## Computed electron affinity, ionisation energy and band gap of selected films with (11-20) faces

Listed below are the calculated electron affinity, ionisation energy and band gap of 12 films with (11-20) faces. The calculations were done with r2SCAN+D4 in VASP. Before these calculations, the structures were relaxed with a different method, r2SCAN.

```
crystal          crystal structure             film  electron affinity (eV)  ionisation energy (eV)  band gap (eV)
SiC(11-20)                wurtzite  9.2 Å, H-capped                     2.0                     5.3           3.25
MgCdS2(11-20)                  R3m            8.1 Å                     3.6                     6.5           2.90
MgTe(11-20)               wurtzite            9.2 Å                     2.8                     6.2           3.35
GaAs(11-20)               wurtzite           10.2 Å                     3.8                     5.4           1.57
BaMgC2O6(11-20)               R-3m           10.1 Å                     2.4                     6.9           4.44
MgS2(11-20)                   R-3m            3.9 Å                     3.8                     5.9           2.12
SbAs(11-20)                    R3m            6.1 Å                     4.5                     5.1           0.54
SrZn2N2(11-20)               P-3m1            7.1 Å                     2.8                     3.4           0.63
GaInP2(11-20)                 P3m1            8.0 Å                     3.7                     5.6           1.97
Hg2TeS(11-20)                  R3m            8.8 Å                     4.4                     5.4           0.99
Ga2AsN(11-20)                 P3m1            7.1 Å                     4.3                     5.2           0.88
Cs2O(11-20)                   R-3m            8.3 Å                     1.0                     2.0           1.03
```

The largest band gap in the table belongs to BaMgC2O6(11-20), with 4.44 eV, and the smallest band gap to SbAs(11-20), with 0.54 eV. In most cases, a higher ionisation energy goes together with a larger band gap. The trend does not hold for GaInP2(11-20) and SiC(11-20). Although GaInP2(11-20) has the higher ionisation energy of the two (5.6 eV against 5.3 eV), its band gap is smaller than that of SiC(11-20) (1.97 eV against 3.25 eV).